### Table of density of states near the Fermi level and work function for sheets that contain sulfur

Listed below are 7 sheets that contain sulfur. Their density of states near the Fermi level and work function were calculated in GPAW 26.7.0 with LDA. Prior structure relaxation: rev-vdW-DF2.

\begin{tabular}{lrrr}
\hline
crystal & form & DOS within 0.2 eV of the Fermi level (states/eV per atom) & work function (eV) \\
\hline
Ti2W2Te7S & single layer & 0.61 & 5.06 \\
HfVTe2S2 & 2 layers & 0.68 & 5.30 \\
MnSeS & single layer & 0.47 & 5.60 \\
NbS2 & 5 layers & 0.92 & 6.37 \\
NiSBr & single layer & 0.64 & 5.67 \\
HfCrTe2S2 & 2 layers & 0.42 & 5.45 \\
Ga2FeS4 & 2 layers & 0.67 & 4.36 \\
\hline
\end{tabular}

In this table, density of states near the Fermi level does not follow work function in any clear way. Of all entries, NbS2 has the highest density of states near the Fermi level and HfCrTe2S2 the lowest density of states near the Fermi level, with 0.92 states/eV per atom and 0.42 states/eV per atom.